Crystals of space group Pm that contain carbon and their density of states near the Fermi level and mean nearest-neighbour distance

For this table we took 12 crystals of space group Pm that contain carbon and ran PBEsol calculations in VASP 6.6.1 to get their density of states near the Fermi level and mean nearest-neighbour distance.

| crystal | DOS within 0.2 eV of the Fermi level (states/eV per atom) | mean nearest-neighbour distance (Å) |
|---|---|---|
| Ge3Sn4C | 0.22 | 2.3482 |
| Ge5C3 | 0.11 | 2.0395 |
| CrW3CN3 | 0.52 | 2.1116 |
| Si6GeC | 0.10 | 2.1453 |
| CrFeB7C | 0.38 | 1.7594 |
| GePb6C | 0.46 | 2.5634 |
| Ta2RuCN2 | 0.50 | 2.0239 |
| Si3GeC4 | 0.27 | 1.7774 |
| GeSn2Pb4C | 0.41 | 2.6360 |
| NbWCN | 0.30 | 1.9792 |
| CrMo3CN3 | 0.53 | 2.1038 |
| Si3Ge2SnC2 | 0.07 | 2.0427 |

We looked for a link between mean nearest-neighbour distance and density of states near the Fermi level and, for these crystals, did not find a clear one. GeSn2Pb4C stood out with the largest mean nearest-neighbour distance of the set, 2.6360 Å, and CrFeB7C with the smallest mean nearest-neighbour distance, 1.7594 Å. With almost equal mean nearest-neighbour distances (2.0395 Å for Ge5C3, 2.0239 Å for Ta2RuCN2), the two still differed clearly in density of states near the Fermi level, 0.11 states/eV per atom against 0.50 states/eV per atom.